Calculated ionisation energy, minimum direct gap and electron affinity across films that contain aluminium

Below are 10 films that contain aluminium. For each one the table gives the ionisation energy, minimum direct gap and electron affinity, as calculated with BLYP in SIESTA. The geometries come from an earlier relaxation with PBEsol.

\begin{tabular}{lrrrrr}
\hline
crystal & crystal structure & film & ionisation energy (eV) & minimum direct gap (eV) & electron affinity (eV) \\
\hline
YAlO3(11-20) & – & 8 Å, O at the surface & 6.2 & 4.168 & 2.01 \\
AlGaO3(0001) & R-3 & 17.7 Å & 6.5 & 3.896 & 2.57 \\
Y3Al3S2O7(11-20) & – & 8 Å, S at the surface & 7.0 & 3.224 & 3.93 \\
Y3Al3Se2O7(11-20) & – & 8 Å, Se at the surface & 6.7 & 2.695 & 4.07 \\
GaAlAs2(11-20) & R3m & 4.0 Å & 5.1 & 2.003 & 3.23 \\
Al4C3(11-20) & R-3m & 8.3 Å & 4.3 & 1.253 & 3.28 \\
ScAlN2(11-20) & R-3m & 7.6 Å & 3.2 & 0.873 & 2.50 \\
Al3As2P(100) & I-4m2 & 6.0 Å & 5.0 & 0.645 & 4.54 \\
Sc3AlN4(010) & C2/m & 7.7 Å & 2.9 & 0.596 & 2.29 \\
Sc2AlInN4(010) & Cm & 7.8 Å & 3.5 & 0.506 & 3.01 \\
\hline
\end{tabular}

For minimum direct gap, the extremes are YAlO3(11-20) (4.168 eV), with the largest value, and Sc2AlInN4(010) (0.506 eV), with the smallest value. There is a general tendency for the minimum direct gap to be larger in crystals whose ionisation energy is higher. Counterexample: Y3Al3S2O7(11-20), ionisation energy 7.0 eV, minimum direct gap 3.224 eV, against YAlO3(11-20), ionisation energy 6.2 eV, minimum direct gap 4.168 eV. The ionisation energy is higher for Y3Al3S2O7(11-20), the minimum direct gap smaller. Of the crystals listed, 4 contain oxygen. Their mean minimum direct gap is 3.496 eV, while the others have a mean of 0.979 eV.